# Surface energy and mean nearest-neighbour distance of films that contain ruthenium

For 14 films that contain ruthenium, the surface energy and mean nearest-neighbour distance were calculated with SevenNet-0, using SevenNet. The values are given in the table below.

| crystal | crystal structure | film | surface energy (J/m²) | mean nearest-neighbour distance (Å) |
|---|---|---|---|---|
| RuO2(100) | rutile | 11.2 Å | 1.40 | 1.935 |
| Co3Ru2Si5(110) | P4/mmm | 8.1 Å | 0.75 | 2.364 |
| NiRuSiGe(001) | P2_1/m | 19.4 Å | 0.97 | 2.370 |
| CoRu(11-20) | R-3m | 5.2 Å | 2.74 | 2.400 |
| Fe2NiRu(110) | P4/mmm | 4.2 Å | 1.58 | 2.404 |
| Al4NiIr2Ru(10-10) | R-3m | 3.6 Å | 2.25 | 2.421 |
| Co6Ru(100) | C2/m | 7.8 Å | 2.50 | 2.428 |
| Al4Co3Ru(110) | P4/mmm | 10.1 Å | 2.21 | 2.447 |
| CoNiCuRu(100) | I-4m2 | 7.1 Å | 1.78 | 2.456 |
| NiPd2RuGe2(100) | P4/nmm | 3.6 Å | 1.42 | 2.462 |
| RuGe(001) | P2_13 | 7.3 Å | 1.18 | 2.470 |
| PtRu5(010) | Pmmn | 6.4 Å | 3.16 | 2.474 |
| Ru3Re(0001) | P6_3/mmc | 4.3 Å | 2.22 | 2.581 |
| RuTe2(001) | Pa-3 | 9.6 Å | 0.60 | 2.598 |

In this set of crystals, the surface energy shows no clear dependence on the mean nearest-neighbour distance. The lowest surface energy is obtained for RuTe2(001), with 0.60 J/m², and the highest for PtRu5(010), with 3.16 J/m².